Listed below are the net spin moments per atom of 14 crystals that contain sodium, as calculated using r2SCAN and the VASP code. The structures entering these calculations had been optimized with PBE+U. Only the mean atomic mass is taken directly from the formula rather than from the calculations.

```
crystal,structure,net moment per atom (μB),mean atomic mass (u)
NaYCo6O8,R-3,0.000,37.1
BaNaNiF6,P-31c,0.000,37.0
NaYMnO4,Pbcm,0.429,33.0
NaNi2O3,C2/m,0.424,31.4
KNaMn4O8,Pmmn,1.000,29.3
Na6V2PtF18,P1,0.074,28.8
K2NaCr8O17,Cm,0.607,28.2
Na2CoNiF7,Imma,0.177,27.0
NaTiVO4,Pnma,0.286,26.5
Na2V3CoO10,Pm,0.250,26.1
Na3Mn2F7,I4/mmm,0.000,26.0
Na4MgMn3F12,Cmmm,0.250,25.5
Na4Ti3V2O12,P-3,0.095,25.2
Na2Cr2B2O7,P2_1/m,0.462,21.8
```

In the present data, the net spin moment per atom gives no reliable indication of the mean atomic mass. The 9 crystals that contain oxygen have a mean net spin moment per atom of 0.395 μB, compared with 0.100 μB for the remainder.